# Summary of distance to the site's neighbours and gap between filled and empty levels for point defects in crystals that contain zinc

The table below lists the distance to the site's neighbours and gap between filled and empty levels of 14 point defects in crystals that contain zinc, as calculated with HSE06 in the unnamed code.

| crystal | crystal structure | defect | mean distance to neighbours (Å) | gap between filled and empty levels (eV) |
|---|---|---|---|---|
| ZnAlNO | Pca2_1 | As-doped, cell of 32 atoms | 2.29 | 2.6 |
| ZnSiP2 | I-42d | 10% Sn | 2.48 | 2.0 |
| InGaZnO4 | R3m | Co-doped, cell of 28 atoms | 1.98 | 3.3 |
| ZnCN2 | I-42d | Hg-doped, cell of 48 atoms | 2.26 | 4.1 |
| Sr2ZnSb2 | Ibam | Ge-doped, cell of 30 atoms | 2.55 | 0.0 |
| ZnGeAs2 | I-42d | Pb-doped, cell of 40 atoms | 2.66 | 0.8 |
| ZnGaNO | Pca2_1 | P-doped, cell of 32 atoms | 2.24 | 2.3 |
| ZnS | zinc blende | 12.5% Co | 2.33 | 3.2 |
| ZnAl2O4 | spinel | P-doped, cell of 28 atoms | 2.27 | 0.0 |
| ZnTe | zinc blende | C-doped, cell of 32 atoms | 2.44 | 1.9 |
| Cu2ZnSnSe4 | I-42m | 6.25% Ge | 2.52 | 0.0 |
| ZnCuAgSnSe4 | I-4 | Ge-doped, cell of 32 atoms | 2.41 | 0.9 |
| Zn3P2 | P4_2/nmc | Sb-doped, cell of 40 atoms | 2.67 | 0.0 |
| ZnGeSb2 | I-42d | Cd-doped, cell of 32 atoms | 2.77 | 0.4 |

A tendency is apparent: where the gap between filled and empty levels is larger, the distance to the site's neighbours is usually smaller. One exception is ZnSiP2 with 10% Sn, compared with P-doped ZnAl2O4. Although the gap between filled and empty levels of ZnSiP2 with 10% Sn is larger (2.0 eV against 0.0 eV), its distance to the site's neighbours (2.48 Å) is larger than that of P-doped ZnAl2O4 (2.27 Å). For the 4 crystals in the table that contain oxygen, the mean distance to the site's neighbours amounts to 2.20 Å. The remaining crystals average 2.51 Å.